# Computed effective electron mass, effective hole mass and band gap for crystals that contain aluminium

The following table gives effective electron mass, effective hole mass and band gap for 11 crystals that contain aluminium. The values were obtained from revPBE calculations performed with GPAW 26.7.0. The crystal structures had been relaxed beforehand with PBEsol.

```
crystal    structure  electron mass (mₑ)  hole mass (mₑ)  band gap (eV)
AlGaSbP         Pmm2               0.162           0.173            0.4
AlGaSbP       P222_1               0.125           0.195            0.5
AlGa2SbP2       Imm2               0.174           0.200            0.9
AlGa2As3        Imm2               0.066           0.145            1.1
Sc2AlGaS6         Cm               0.605           0.561            1.3
Al3AsP2         P3m1               0.323           0.320            1.4
Al2InN3           Cc               0.239           0.728            2.1
LaAlO3          P3m1               0.393           1.193            2.5
AlBiO3           R3m               0.308           1.407            2.6
Al2GaInO6         Cm               0.306           3.583            3.0
AlPO4            I-4               0.570           3.981            6.0
```

Band gap and effective hole mass broadly go together in this set, with a larger band gap usually matched by a larger effective hole mass. AlGa2As3 and AlGaSbP (P222_1) run against this tendency. The band gap of AlGa2As3 is larger (1.1 eV against 0.5 eV), yet its effective hole mass is smaller (0.145 mₑ against 0.195 mₑ).